Electron affinity, ionisation energy and minimum direct gap of films that contain oxygen

We now look at 9 films that contain oxygen. Their electron affinity, ionisation energy and minimum direct gap, as given below, come from r2SCAN+D4 calculations carried out in VASP. Before these calculations, the structures were relaxed with a different method, r2SCAN.

| crystal | crystal structure | film | electron affinity (eV) | ionisation energy (eV) | minimum direct gap (eV) |
|---|---|---|---|---|---|
| Li2SiO3(110) | Cmc2_1 | 9.2 Å | 2.084 | 7.1 | 5.255 |
| Cs2O(11-20) | R-3m | 8.3 Å | 0.966 | 2.0 | 1.113 |
| NaHO(010) | P2_1/m | 8.4 Å | 1.180 | 4.4 | 3.282 |
| MgO(110) | rock salt | 19.3 Å | 2.097 | 4.8 | 2.736 |
| MgSb2O6(100) | P4_2/mnm | 4.7 Å | 6.106 | 8.4 | 2.320 |
| Bi2TeO2(101) | I4/mmm | 11.4 Å | 3.287 | 4.1 | 1.082 |
| SiO2(0001) | P3_221 | 7.3 Å | 4.445 | 8.8 | 4.364 |
| BaCeO3(001) | Pnma | 12.4 Å | 3.025 | 5.3 | 2.296 |
| LaCuSeO(100) | P4/nmm | 6.0 Å | 2.106 | 3.3 | 1.258 |

There is a general tendency for the minimum direct gap to be larger in crystals whose ionisation energy is higher. An exception appears with MgSb2O6(100) and NaHO(010). The minimum direct gap of MgSb2O6(100) is smaller (2.320 eV, against 3.282 eV for NaHO(010)), even though MgSb2O6(100) has the higher ionisation energy (8.4 eV, against 4.4 eV). Li2SiO3(110) has the largest minimum direct gap of the table, 5.255 eV. At the other end is Bi2TeO2(101), with 1.082 eV.